Band gaps computed for crystals with the wurtzite structure

The band gaps given below for 15 crystals with the wurtzite structure come from calculations with PBE in VASP. The mean atomic mass is not a result of the calculations but follows directly from the formula.

```
crystal  mean atomic mass (u)  band gap (eV)
CsTl                   168.64           0.00
BiAs                   141.95           0.18
SnSe                    98.84           0.74
CaF                     29.54           0.00
CaCl                    37.76           0.00
GaP                     50.35           1.28
HgTe                   164.09           0.00
AlO                     21.49           0.00
CuCl                    49.50           0.56
BAs                     42.87           1.14
SbP                     76.37           0.00
BeTe                    68.31           2.25
NbAs                    83.91           0.00
CdTe                   120.00           0.57
BaO                     76.66           2.13
```

SbP and BaO differ little in mean atomic mass, at 76.37 u and 76.66 u, but clearly in band gap, at 0.00 eV and 2.13 eV. We see no clear connection between the mean atomic mass and the band gap among these crystals.